### Computed electron affinity, band gap and ionisation energy for films that contain tin

Here we look at 7 films that contain tin. For each one, the electron affinity, band gap and ionisation energy were computed with optB86b-vdW, using VASP, and the results are collected in the table. The structures used here were relaxed beforehand with PBEsol, another method.

| crystal | crystal structure | film | electron affinity (eV) | band gap (eV) | ionisation energy (eV) |
|---|---|---|---|---|---|
| GeSnTe2(010) | Cm | 8.6 Å | 4.151 | 0.4 | 4.6 |
| SnGeSiC(11-20) | R3m | 3.7 Å | 4.188 | 0.8 | 5.0 |
| SiGeSn(11-20) | P3m1 | 8.3 Å, H-capped | 3.660 | 1.0 | 4.7 |
| SiGeSn2(11-20) | R3m | 6.4 Å, H-capped | 3.601 | 1.2 | 4.8 |
| Sn2SeS(11-20) | R-3m | 4.1 Å | 3.749 | 1.2 | 5.0 |
| Si2Ge3Sn(100) | I-4m2 | 4.0 Å, H-capped | 3.366 | 1.4 | 4.8 |
| Mg2SnS3(010) | Immm | 5.5 Å | 2.898 | 2.1 | 5.0 |

- Of all the crystals listed, Mg2SnS3(010) has the largest band gap and GeSnTe2(010) the smallest band gap, with 2.1 eV and 0.4 eV.
- A crystal with a larger band gap will, more often than not, have a smaller electron affinity.
- SnGeSiC(11-20) and GeSnTe2(010) run against this tendency. SnGeSiC(11-20) has the larger band gap of the two (0.8 eV and 0.4 eV), while its electron affinity is larger (4.188 eV and 4.151 eV).